# The maximum shift of a host atom and outward shift of the neighbours of germanium vacancies in crystals that contain germanium

The table below lists the maximum shift of a host atom and outward shift of the neighbours of 14 germanium vacancies in crystals that contain germanium, all calculated with PBE in GPAW 26.7.0.

| crystal | crystal structure | defect | max. shift of a host atom (Å) | mean outward shift of neighbours (Å) |
|---|---|---|---|---|
| Si2GeSn | Cm | Ge vacancy (next to 2 Ge and 2 Si), cell of 35 atoms | 0.624 | -0.354 |
| Si3Ge3N8 | R-3m | Ge vacancy (6-fold site), cell of 27 atoms | 0.072 | 0.071 |
| Si6Ge5Sn | P3m1 | Ge vacancy (site 1 of 5), cell of 35 atoms | 0.328 | -0.312 |
| Si8Ge3Sn | P3m1 | Ge vacancy (site 2 of 3), cell of 35 atoms | 0.699 | -0.349 |
| SiGe7 | P3m1 | Ge vacancy (site 6 of 7), cell of 31 atoms | 0.258 | -0.239 |
| Ge3C | P-4m2 | Ge vacancy (next to 2 C and 2 Ge), cell of 31 atoms | 0.546 | -0.104 |
| GeBi2Te2Se2 | – | Ge vacancy, sheet, cell of 27 atoms | 0.235 | -0.217 |
| SiGe | zinc blende | Ge vacancy, cell of 53 atoms | 0.212 | -0.212 |
| Ge2SnTe3 | Cm | Ge vacancy (site 2 of 2), cell of 23 atoms | 0.287 | 0.076 |
| Si3Ge7 | R3m | Ge vacancy (site 5 of 7), cell of 29 atoms | 0.438 | -0.366 |
| Si4Ge4SnC | Cm | Ge vacancy (site 1 of 4), cell of 29 atoms | 0.635 | -0.390 |
| Si3Ge | P3m1 | Ge vacancy, −1.5% biaxial strain in the (0001) plane, cell of 35 atoms | 0.432 | -0.353 |
| Ge2SeS | – | Ge vacancy (next to 1 S and 2 Se), sheet, cell of 31 atoms | 0.280 | 0.181 |
| SiGe3 | P3m1 | Ge vacancy (site 9 of 9), cell of 35 atoms | 2.332 | -0.622 |

On the whole, crystals with a larger outward shift of the neighbours have a smaller maximum shift of a host atom, although the pattern is not perfect. The Ge vacancy in Si8Ge3Sn and the Ge vacancy in Si3Ge7 are a case where the tendency fails, since the Ge vacancy in Si8Ge3Sn has the larger outward shift of the neighbours (-0.349 Å compared with -0.366 Å) but a maximum shift of a host atom that is larger (0.699 Å compared with 0.438 Å).